## Calculated density of states near the Fermi level, formation energy and volume per atom of crystals of space group R3m

For each of 16 crystals of space group R3m, the table gives the density of states near the Fermi level, formation energy and volume per atom, computed with PBEsol using the unnamed code.

```
crystal     DOS within 0.2 eV of the Fermi level (states/eV per atom)  formation energy (eV/atom)  volume per atom (Å³)
In2Au3Sb5                                                         0.6                       0.117                  30.7
BaNiIr2                                                           1.0                      −0.083                  22.0
ZrTiGe                                                            0.5                      −0.269                  19.6
Li4Ag2PbBi                                                        0.2                      −0.338                  18.6
CuGePS                                                            0.1                      −0.259                  18.4
CuAgPdSn                                                          0.3                      −0.161                  15.9
AlB3As2P2                                                         0.2                      −0.078                  14.3
CoNi3Ag4                                                          1.1                       0.291                  13.6
TiMoC                                                             0.7                      −0.467                  12.4
NbVPC                                                             0.6                      −0.661                  12.3
TiNbMoC2                                                          0.4                      −0.591                  11.9
V2AlC                                                             0.5                      −0.571                  11.7
Hf2TaNb2C5                                                        0.3                      −0.816                  11.4
TaVWC2                                                            0.6                      −0.422                  11.3
HfTaCN                                                            0.3                      −1.223                  11.2
Ti2Cr2MoN5                                                        0.6                      −1.022                   9.1
```

The formation energy spans the range from −1.223 eV/atom for HfTaCN to 0.291 eV/atom for CoNi3Ag4. On the whole, crystals with a higher formation energy also have a larger volume per atom, though the rule is not strict. One pair that breaks the pattern is CoNi3Ag4 and ZrTiGe. Although CoNi3Ag4 has a higher formation energy (0.291 eV/atom, compared with −0.269 eV/atom for ZrTiGe), its volume per atom is smaller (13.6 Å³, compared with 19.6 Å³). Another pair that goes against the trend is TaVWC2 and NbVPC. Although TaVWC2 has a higher formation energy (−0.422 eV/atom, against −0.661 eV/atom for NbVPC), its volume per atom is smaller: 11.3 Å³ as opposed to 12.3 Å³. Calculations of this type do not settle whether every crystal listed here can be made, and some of them are purely hypothetical.